### Table of elastic constant C12, elastic constant C44 and estimated Vickers hardness for crystals of two elements

Calculated values only: elastic constant C12, elastic constant C44 and estimated Vickers hardness of 7 crystals of two elements, obtained with SevenNet at the SevenNet-0 level.

| crystal | C12 (GPa) | C44 (GPa) | estimated Vickers hardness (GPa) |
|---|---|---|---|
| Si7Ge (P-4m2) | 50 | 50.0 | 6.75 |
| GaSb (zinc blende) | 33 | 18.6 | 2.44 |
| SiSn3 (P-4m2) | 36 | 16.5 | 2.20 |
| Si7Sn (P-4m2) | 44 | 43.0 | 5.75 |
| Si5Ge3 (P-43m) | 58 | 39.6 | 5.43 |
| BN (zinc blende) | 268 | 311.8 | 35.92 |
| Ge3Sn5 (P-43m) | 34 | 12.2 | 1.75 |

Of all entries, BN has the highest elastic constant C12 (268 GPa) and GaSb the lowest (33 GPa). Crystals with a higher elastic constant C12 mostly have a higher elastic constant C44 as well, though not in every case. SiSn3 and GaSb go against this: SiSn3 has the higher elastic constant C12 (36 GPa against 33 GPa), yet its elastic constant C44 is lower, 16.5 GPa against 18.6 GPa.